The following table collects calculated values of the electron affinity, band gap and ionisation energy for 11 films that contain magnesium. Each value was obtained with PBE, as implemented in CP2K 2026.2. The geometries used here come from an earlier relaxation with LDA.

\begin{tabular}{lrrrrr}
\hline
crystal & crystal structure & film & electron affinity (eV) & band gap (eV) & ionisation energy (eV) \\
\hline
MgSiO3(10-11) & R-3 & 7.8 Å & 2.08 & 3.331 & 5.41 \\
MgSnO3(0001) & R-3 & 9.3 Å & 2.70 & 3.264 & 5.96 \\
Mg2SeS(11-20) & R3m & 18.2 Å & 3.58 & 2.844 & 6.42 \\
MgTi2O5(001) & Cmcm & 4.9 Å & 3.17 & 2.782 & 5.95 \\
MgGeO3(11-20) & R-3 & 9.8 Å & 4.12 & 2.764 & 6.88 \\
MgZnO2(010) & Cm & 6.5 Å & 3.50 & 2.174 & 5.67 \\
MgZn2O3(11-20) & P3m1 & 8.0 Å & 3.83 & 1.758 & 5.59 \\
MgSnSeS(11-20) & R3m & 5.9 Å & 3.29 & 1.712 & 5.00 \\
MgSnTeS(11-20) & R3m & 6.1 Å & 3.35 & 1.430 & 4.78 \\
Mg4SiGe(101) & P4/mmm & 7.2 Å & 2.71 & 0.641 & 3.35 \\
MgCd3O4(110) & – & 14 Å, Mg at the surface & 4.61 & 0.466 & 5.08 \\
\hline
\end{tabular}

The band gap ranges from 0.466 eV for MgCd3O4(110) to 3.331 eV for MgSiO3(10-11). In general, the band gap rises with the ionisation energy, though not in every case. The tendency does not hold for MgGeO3(11-20) and MgSiO3(10-11). Of the two, MgGeO3(11-20) has the higher ionisation energy, at 6.88 eV compared with 5.41 eV. Its band gap, however, is smaller: 2.764 eV compared with 3.331 eV. MgCd3O4(110) and MgSnTeS(11-20) form a second exception. MgCd3O4(110) has the higher ionisation energy of the two, at 5.08 eV against 4.78 eV. Its band gap, however, is smaller than that of MgSnTeS(11-20), at 0.466 eV against 1.430 eV. The ionisation energy hardly separates MgSnSeS(11-20) (5.00 eV) from MgCd3O4(110) (5.08 eV). The band gap does, with 1.712 eV against 0.466 eV.